**Calculated minimum direct gap and effective hole mass of sheets that contain sulfur**

For 6 sheets that contain sulfur, the minimum direct gap and effective hole mass were calculated with CP2K at the LDA level and are given in the table. Structural relaxation had been carried out beforehand with r2SCAN+D3(BJ).

\begin{tabular}{lrrr}
\hline
crystal & form & minimum direct gap (eV) & hole mass (mₑ) \\
\hline
Sn3Se5S & 2 layers & 0.608 & 0.338 \\
In4TeSeS2 & 2 layers & 0.714 & 0.265 \\
MnS2 & single layer & 0.748 & 1.777 \\
MoTeS & single layer & 1.452 & 2.942 \\
Mo2TeS3 & single layer & 1.545 & 2.150 \\
Ga4Se3S & single layer & 2.033 & 2.902 \\
\hline
\end{tabular}

The largest minimum direct gap in the table is that of Ga4Se3S, 2.033 eV, and the smallest is that of Sn3Se5S, 0.608 eV. The minimum direct gap and the effective hole mass tend to increase together: crystals with a larger minimum direct gap mostly have a larger effective hole mass. The trend is broken by In4TeSeS2 and Sn3Se5S. With 0.714 eV, In4TeSeS2 has a larger minimum direct gap than Sn3Se5S with 0.608 eV, but the effective hole mass of In4TeSeS2 (0.265 mₑ) is smaller than that of Sn3Se5S (0.338 mₑ).